This table contains calculated change in volume per atom, distance to the site's neighbours and substitution energy for 17 point defects in crystals that contain tungsten. Method: r2SCAN+D3(BJ). Program: GPAW 26.7.0.

```
crystal     crystal structure                      defect  change in volume (%)  mean distance to neighbours (Å)  substitution energy (eV)
WSe2                 P6_3/mmc  Sn-doped, cell of 24 atoms                  1.81                             2.93                      3.33
WS2                  P6_3/mmc  La-doped, cell of 24 atoms                  6.67                             2.67                      2.90
NbWSe2S2                P-6m2  Sb-doped, cell of 24 atoms                  2.40                             2.88                      2.71
TaWSe2S2                P-6m2  Bi-doped, cell of 24 atoms                  1.50                             2.92                      2.39
TaWSeS3                  P3m1  Sb-doped, cell of 24 atoms                  1.48                             2.75                      2.33
WMo3Se4S4                 R3m  Sb-doped, cell of 24 atoms                  0.35                             2.73                      2.08
W2SeS3                   Pmm2  Re-doped, cell of 24 atoms                 -0.09                             2.39                      1.81
W2Te2SeS                 P3m1  As-doped, cell of 24 atoms                  0.06                             2.55                      1.61
W2TeSe2S                 P3m1  Br-doped, cell of 24 atoms                  0.78                             2.67                      1.50
WSnSeS3                  P3m1   P-doped, cell of 24 atoms                 -1.01                             2.44                      1.20
WTeSe                  P6_3mc   P-doped, cell of 24 atoms                 -1.17                             2.40                      1.08
NbWS4                   P-6m2  Re-doped, cell of 24 atoms                 -1.62                             2.39                      0.56
NbW2MoSe8                Pmm2  Cl-doped, cell of 24 atoms                 -2.08                             2.49                      0.40
Ta2W2TeSe7                 Cm   I-doped, cell of 24 atoms                  1.71                             2.79                      0.33
WMoS4                   P-6m2  Ta-doped, cell of 24 atoms                  0.38                             2.43                     -0.79
W2TeSeS2                 P3m1  Nb-doped, cell of 24 atoms                  0.73                             2.59                     -1.05
WMoTe2Se2                P3m1  Nb-doped, cell of 24 atoms                  0.46                             2.66                     -1.23
```

Among the 3 crystals that contain tantalum, the distance to the site's neighbours averages 2.82 Å. The other crystals average 2.59 Å. The table shows a tendency for the distance to the site's neighbours to be larger in crystals whose change in volume per atom is larger. Against the trend, La-doped WS2, although its change in volume per atom (6.67 %) is larger than that of Bi-doped TaWSe2S2 (1.50 %), has a distance to the site's neighbours of 2.67 Å, which is smaller than the 2.92 Å of Bi-doped TaWSe2S2.

The defects are neutral. Their energies refer to atoms exchanged with the pure elements.